# Data: effective hole mass and minimum direct gap of crystals that contain calcium

6 crystals that contain calcium, effective hole mass and minimum direct gap. All values calculated with mTASK in VASP 6.6.1. All crystal structures come from a prior relaxation with r2SCAN.

| crystal | structure | hole mass (mₑ) | minimum direct gap (eV) |
|---|---|---|---|
| CaMg2SbN | P4/mmm | 0.215 | 1.250 |
| Ca5SeS4 | C2/m | 0.647 | 4.480 |
| CaMg2AsN | P4/mmm | 0.282 | 1.442 |
| CaMg2BiN | P4/mmm | 0.165 | 0.872 |
| Ca2HgC3N6 | C2/m | 0.912 | 2.429 |
| CaMg2PN | P4/mmm | 0.310 | 1.718 |

As a tendency, minimum direct gap is larger in crystals whose effective hole mass is larger. Ca2HgC3N6 and Ca5SeS4 depart from this. The effective hole mass of Ca2HgC3N6 is larger (0.912 mₑ against 0.647 mₑ), but its minimum direct gap is smaller (2.429 eV against 4.480 eV). The series CaMg2PN 0.310 mₑ, CaMg2AsN 0.282 mₑ, CaMg2SbN 0.215 mₑ, CaMg2BiN 0.165 mₑ replaces one element by the next below it in its group. The effective hole mass falls at each step.